**Maximum zone-centre phonon frequency without LO shift and bulk modulus across crystals that contain aluminium**

Maximum zone-centre phonon frequency without LO shift and bulk modulus, calculated with MACE-MPA-0 in MACE, for 10 crystals that contain aluminium. Values are below.

\begin{tabular}{lrrr}
\hline
crystal & structure & max. phonon at Γ, no LO shift (cm⁻¹) & bulk modulus (GPa) \\
\hline
AlCuAgPt & Pmmm & 242.00 & 151 \\
AlCu2Au & Pmmm & 253.28 & 124 \\
CrAlCuSb & P2\_1 & 258.98 & 72 \\
AlIn2AuSb4 & P-4m2 & 274.33 & 45 \\
Al2CoNi3 & P4mm & 286.47 & 157 \\
Al2Co & CdI2 type & 300.14 & 112 \\
AlNiCu2 & R3m & 317.61 & 134 \\
Hf4Al6AgAu & C2/m & 407.78 & 146 \\
ZrTaAlC & P-6m2 & 507.99 & 151 \\
Al6As3P2N & P3m1 & 693.32 & 85 \\
\hline
\end{tabular}

Al6As3P2N has the highest maximum zone-centre phonon frequency without LO shift in the table, 693.32 cm⁻¹. AlCuAgPt has the lowest, 242.00 cm⁻¹. In this table, maximum zone-centre phonon frequency without LO shift does not track bulk modulus in any visible way. 4 crystals contain copper. Their mean maximum zone-centre phonon frequency without LO shift is 267.97 cm⁻¹. The others average 411.67 cm⁻¹.

These calculations do not show whether all of these crystals can be made. Some exist only on paper.